Below you will find 11 crystals of three elements. Their band gaps were calculated with HSE06@PBE, and GPAW was the program used. As a preparation step, all crystal structures were relaxed with r2SCAN+D3(BJ). The column with the mean atomic mass is worked out from the formula and is not an output of the calculations.

```
crystal	mean atomic mass (u)	band gap (eV)
LiHO (P4/nmm)	7.98	6.2
B4PN3 (R-3m)	14.53	3.6
GeSnS4 (I4_1/a)	53.26	2.0
ZrHfS4 (C2/m)	66.33	1.9
Ga8Se7S (Pm)	71.42	1.8
GaIn3S4 (Pm)	67.80	1.7
Al2TeSe (P3m1)	65.13	1.6
WMo3S12 (P4)	53.53	1.5
SnPbI6 (R3)	135.91	1.3
InSbSe3 (R3m)	94.70	0.7
Bi2Te2O (P4/nmm)	137.83	0.7
```

As a general pattern, the mean atomic mass tends to be lower where the band gap is larger. Some crystals may not follow it. Looking closely, Ga8Se7S and WMo3S12 do not fit the pattern. The band gap is 1.8 eV for Ga8Se7S and 1.5 eV for WMo3S12, while the mean atomic mass is 71.42 u for Ga8Se7S and 53.53 u for WMo3S12, so the mean atomic mass of Ga8Se7S is higher.